Computed volume per atom and density for crystals that contain nitrogen

Using Quantum ESPRESSO 7.5 at the BLYP level, I obtained the volume per atom and density for 11 crystals that contain nitrogen, as tabulated below. The column of mean atomic masses reflects only the composition given by each formula, not the calculations.

| crystal | structure | volume per atom (Å³) | density (g/cm³) | mean atomic mass (u) |
|---|---|---|---|---|
| La2AsN | P4/mmm | 25.9 | 5.88 | 92 |
| La2PN | P4/mmm | 24.7 | 5.43 | 81 |
| ZrN | rock salt | 12.6 | 6.94 | 53 |
| Fe3PdN | Pm-3m | 12.1 | 7.91 | 58 |
| ScN | rock salt | 11.8 | 4.15 | 29 |
| Nb2CN | Pmm2 | 11.7 | 7.54 | 53 |
| Ta2CN | P-6m2 | 11.6 | 13.84 | 97 |
| TaN | WC type | 11.3 | 14.31 | 97 |
| Li3N | P6/mmm | 11.2 | 1.29 | 9 |
| TiWN2 | Pmm2 | 10.3 | 10.43 | 65 |
| TiMoN2 | P6_3/mmc | 10.3 | 6.91 | 43 |

TaN shows the highest density in the table, 14.31 g/cm³, while Li3N shows the lowest, 1.29 g/cm³. As a rule, though not without exceptions, the crystals with a higher mean atomic mass are also those whose density is higher.

Compare La2PN and Nb2CN. The mean atomic mass of La2PN is higher (81 u against 53 u), but its density is lower (5.43 g/cm³ against 7.54 g/cm³), contrary to the tendency. The lower density of La2PN compared with Nb2CN comes from its larger volume per atom, 24.7 Å³ against 11.7 Å³. Density equals the mean atomic mass over the volume per atom, so the extra room outweighs the heavier atoms of La2PN. Likewise, the mean atomic mass of La2AsN (92 u) is higher than that of Fe3PdN (58 u), while the density of La2AsN (5.88 g/cm³) is lower than that of Fe3PdN (7.91 g/cm³). For La2AsN, the volume per atom is 25.9 Å³, compared with 12.1 Å³ for Fe3PdN. As density is mean atomic mass over volume per atom, this larger volume explains why La2AsN is the less dense crystal even though its atoms are heavier.